# Calculated entropy at 298 K and transverse speed of sound of crystals that contain tantalum

This table gives the entropy at 298 K and transverse speed of sound for 14 crystals that contain tantalum. The values come from calculations with PET-OMAD-S, done in UPET.

```
crystal  structure  entropy at 298 K (J/(K·mol of atoms))  transverse speed of sound (km/s)
TiTa2B6       R-3m                                   13.4                               4.6
HfTa3B8     P6/mmm                                   15.7                               4.0
TaNbC2       P-3m1                                   19.4                               3.9
TaNb3C4      Pm-3m                                   20.9                               3.8
TiTa3C4      Pm-3m                                   19.4                               3.7
HfTa3C4      Pm-3m                                   21.4                               3.4
TaNbIr6      Fm-3m                                   34.1                               3.1
Ta2C     CdI2 type                                   24.8                               2.7
TaMo2       I4/mmm                                   30.8                               2.5
TaPd2         Immm                                   36.1                               2.4
Ta6SnSb       Pm-3                                   38.0                               2.3
TaPtSi        Pnma                                   33.0                               2.2
TaNbW2      P4/mmm                                   35.0                               1.9
TiTaNb2    Heusler                                   38.7                               1.4
```

At the top of the range in transverse speed of sound stands TiTa2B6, with 4.6 km/s. At the bottom stands TiTaNb2, with 1.4 km/s. In most cases, a higher entropy at 298 K goes with a lower transverse speed of sound.

Compare TaNbIr6 with TaMo2. The entropy at 298 K is higher for TaNbIr6 (34.1 J/(K·mol of atoms)) than for TaMo2 (30.8 J/(K·mol of atoms)). Still, the transverse speed of sound of TaNbIr6 is higher, at 3.1 km/s against 2.5 km/s. The tendency also fails for TaPd2 and TaPtSi. Of the two, TaPd2 has the higher entropy at 298 K, 36.1 J/(K·mol of atoms) against 33.0 J/(K·mol of atoms). Even so, its transverse speed of sound of 2.4 km/s is higher than the value of 2.2 km/s for TaPtSi.